## Band gap, Poisson's ratio, Debye temperature and mean nearest-neighbour distance of crystals that contain zinc

The table below lists the band gap, Poisson's ratio, Debye temperature and mean nearest-neighbour distance of 7 crystals that contain zinc. All values were calculated with PBE in VASP.

| crystal | structure | band gap (eV) | Poisson's ratio | elastic Debye temperature (K) | mean nearest-neighbour distance (Å) |
|---|---|---|---|---|---|
| ZrZn2 | cubic Laves | 0.0 | 0.2826 | 349 | 2.767 |
| Mg5ZnO6 | Cmmm | 2.6 | 0.2162 | 799 | 2.121 |
| ZnBe3Se4 | P-43m | 2.8 | 0.2420 | 388 | 2.288 |
| ZnCdSeS | Pmm2 | 0.9 | 0.3271 | 242 | 2.463 |
| ScZnInO4 | R3m | 1.7 | 0.3371 | 446 | 2.055 |
| Zn5BeO6 | P31m | 1.2 | 0.3368 | 462 | 1.858 |
| Li4ZnCdCl8 | F-43m | 3.8 | 0.3323 | 246 | 2.445 |

- The Debye temperature and the mean nearest-neighbour distance tended to move in opposite directions: where the Debye temperature was higher, the mean nearest-neighbour distance was usually smaller.
- An exception to this tendency was ZrZn2: its Debye temperature was higher than that of ZnCdSeS (349 K against 242 K), yet its mean nearest-neighbour distance was larger (2.767 Å against 2.463 Å).
- Among these crystals, ZnCdSeS had the lowest Debye temperature (242 K) and Mg5ZnO6 the highest (799 K).

Calculations with PBE generally underestimate band gaps relative to measurement.